### Table of Debye temperature, Poisson's ratio, volume per atom and longitudinal speed of sound for crystals that contain nickel

For 18 crystals that contain nickel, I calculated the Debye temperature, Poisson's ratio, volume per atom and longitudinal speed of sound with PET-OMat-S as implemented in UPET 0.3.1. The results are collected in the following table.

```json
[
  {"crystal": "Zr2ZnInNi", "structure": "Cmmm", "elastic Debye temperature (K)": 335.12, "Poisson's ratio": 0.284, "volume per atom (Å³)": 18.428, "longitudinal speed of sound (km/s)": 4.9},
  {"crystal": "NiCuAg4Sn2", "structure": "Pm", "elastic Debye temperature (K)": 193.49, "Poisson's ratio": 0.380, "volume per atom (Å³)": 17.514, "longitudinal speed of sound (km/s)": 3.4},
  {"crystal": "Ta8Co3Ni", "structure": "P422", "elastic Debye temperature (K)": 286.50, "Poisson's ratio": 0.353, "volume per atom (Å³)": 15.561, "longitudinal speed of sound (km/s)": 4.5},
  {"crystal": "MnNi2Sb", "structure": "Pm-3m", "elastic Debye temperature (K)": 244.30, "Poisson's ratio": 0.398, "volume per atom (Å³)": 14.369, "longitudinal speed of sound (km/s)": 4.3},
  {"crystal": "NiRu3", "structure": "P-6m2", "elastic Debye temperature (K)": 487.19, "Poisson's ratio": 0.277, "volume per atom (Å³)": 13.173, "longitudinal speed of sound (km/s)": 6.3},
  {"crystal": "FeNiPdPt", "structure": "P2/m", "elastic Debye temperature (K)": 385.42, "Poisson's ratio": 0.317, "volume per atom (Å³)": 13.140, "longitudinal speed of sound (km/s)": 5.3},
  {"crystal": "Al3Ni2Ru", "structure": "Cmmm", "elastic Debye temperature (K)": 498.86, "Poisson's ratio": 0.297, "volume per atom (Å³)": 12.559, "longitudinal speed of sound (km/s)": 6.5},
  {"crystal": "NbCo2Ni", "structure": "Pmm2", "elastic Debye temperature (K)": 437.77, "Poisson's ratio": 0.298, "volume per atom (Å³)": 12.547, "longitudinal speed of sound (km/s)": 5.7},
  {"crystal": "Ni3PdIr2Si3", "structure": "Amm2", "elastic Debye temperature (K)": 379.71, "Poisson's ratio": 0.338, "volume per atom (Å³)": 12.526, "longitudinal speed of sound (km/s)": 5.3},
  {"crystal": "TiNi4Mo", "structure": "F-43m", "elastic Debye temperature (K)": 473.18, "Poisson's ratio": 0.298, "volume per atom (Å³)": 12.381, "longitudinal speed of sound (km/s)": 6.1},
  {"crystal": "VNiSi", "structure": "P-62m", "elastic Debye temperature (K)": 569.62, "Poisson's ratio": 0.278, "volume per atom (Å³)": 12.266, "longitudinal speed of sound (km/s)": 7.1},
  {"crystal": "Al2CoNi", "structure": "P2_1", "elastic Debye temperature (K)": 502.62, "Poisson's ratio": 0.300, "volume per atom (Å³)": 12.188, "longitudinal speed of sound (km/s)": 6.5},
  {"crystal": "Fe2Co6Ni6PdPt", "structure": "I-42m", "elastic Debye temperature (K)": 426.42, "Poisson's ratio": 0.293, "volume per atom (Å³)": 11.553, "longitudinal speed of sound (km/s)": 5.4},
  {"crystal": "CoNi2Cu", "structure": "R-3m", "elastic Debye temperature (K)": 449.21, "Poisson's ratio": 0.304, "volume per atom (Å³)": 11.011, "longitudinal speed of sound (km/s)": 5.7},
  {"crystal": "FeCo2Ni3", "structure": "C2/m", "elastic Debye temperature (K)": 479.06, "Poisson's ratio": 0.268, "volume per atom (Å³)": 10.956, "longitudinal speed of sound (km/s)": 5.7},
  {"crystal": "Lu2FeNi3B4C2", "structure": "C222", "elastic Debye temperature (K)": 416.05, "Poisson's ratio": 0.349, "volume per atom (Å³)": 10.561, "longitudinal speed of sound (km/s)": 5.7},
  {"crystal": "Al2NiCu3O6", "structure": "C2/m", "elastic Debye temperature (K)": 588.44, "Poisson's ratio": 0.282, "volume per atom (Å³)": 10.517, "longitudinal speed of sound (km/s)": 7.0},
  {"crystal": "Li4NiRu3O8", "structure": "R-3m", "elastic Debye temperature (K)": 441.70, "Poisson's ratio": 0.319, "volume per atom (Å³)": 9.291, "longitudinal speed of sound (km/s)": 5.4}
]
```

As a rule, though with some exceptions, I find a lower Poisson's ratio for crystals whose Debye temperature is higher. The tendency does not hold for CoNi2Cu and Zr2ZnInNi. The Debye temperature of CoNi2Cu is higher (449.21 K, against 335.12 K for Zr2ZnInNi). Its Poisson's ratio is higher (0.304, against 0.284). Of the crystals in the table, MnNi2Sb has the highest Poisson's ratio (0.398) and FeCo2Ni3 the lowest (0.268).